The following table gives densities of states near the Fermi level for 11 crystals that contain boron, as calculated by CP2K at the PBEsol level. Input structures: relaxed with r2SCAN. Mean atomic masses are obtained from the formulas and are independent of the calculations.

```
crystal,structure,mean atomic mass (u),DOS within 0.2 eV of the Fermi level (states/eV per atom)
Zr2InB,P6_3/mmc,77.02,0.73
Pt4B,R-3m,158.23,0.67
LaRh3B2,P6/mmm,78.21,0.55
LuNi2B2C,I4/mmm,54.33,0.52
LaIr3B2,P6/mmm,122.86,0.41
LaNi2B2C,I4/mmm,48.32,0.38
RuB2,Pmmn,40.90,0.22
LuYB4C4,P4/m,35.52,0.17
LaB6,Pm-3m,29.11,0.13
WB3,R-3m,54.07,0.10
B4Sb2PN,R3m,41.47,0.07
```

Crystals with a higher density of states near the Fermi level tend to have a higher mean atomic mass. RuB2 and WB3 do not follow this tendency. The density of states near the Fermi level of RuB2 is higher (0.22 states/eV per atom vs. 0.10 states/eV per atom), yet its mean atomic mass is lower than that of WB3 (40.90 u vs. 54.07 u). A further exception is Zr2InB, which has the higher density of states near the Fermi level (0.73 states/eV per atom against 0.41 states/eV per atom for LaIr3B2), yet its mean atomic mass is lower than that of LaIr3B2 (77.02 u against 122.86 u). Density of states near the Fermi level: maximum 0.73 states/eV per atom for Zr2InB, minimum 0.07 states/eV per atom for B4Sb2PN.